**Electron affinity and band gap: results for films with (11-20) faces**

This table holds electron affinity and band gap for 8 films with (11-20) faces. The calculations used r2SCAN+SOC as implemented in the unnamed code. The structures were relaxed beforehand with r2SCAN.

```
crystal           crystal structure             film  electron affinity (eV)  band gap (eV)
SrCuAs(11-20)              P6_3/mmc            4.2 Å                    2.46            1.1
BaHfAs2(11-20)                 R-3m            4.0 Å                    2.68            1.3
Sr2Au2AsP(11-20)              P-6m2            8.8 Å                    3.09            0.7
Ge3Sn(11-20)                   P3m1  8.3 Å, H-capped                    3.38            1.3
InP(11-20)                 wurtzite           10.4 Å                    3.86            1.7
InCdSbS(11-20)                  R3m            6.6 Å                    3.89            1.4
HgGeS(11-20)                   P3m1            7.1 Å                    4.26            1.3
CuGeAsSe(11-20)                 R3m            7.9 Å                    4.76            0.4
```

Of all crystals here, InP(11-20) has the largest band gap (1.7 eV) and CuGeAsSe(11-20) the smallest band gap (0.4 eV). There is no clear trend between electron affinity and band gap among these crystals. For the 4 crystals that contain arsenic, the band gap averages 0.9 eV. The remaining crystals average 1.4 eV.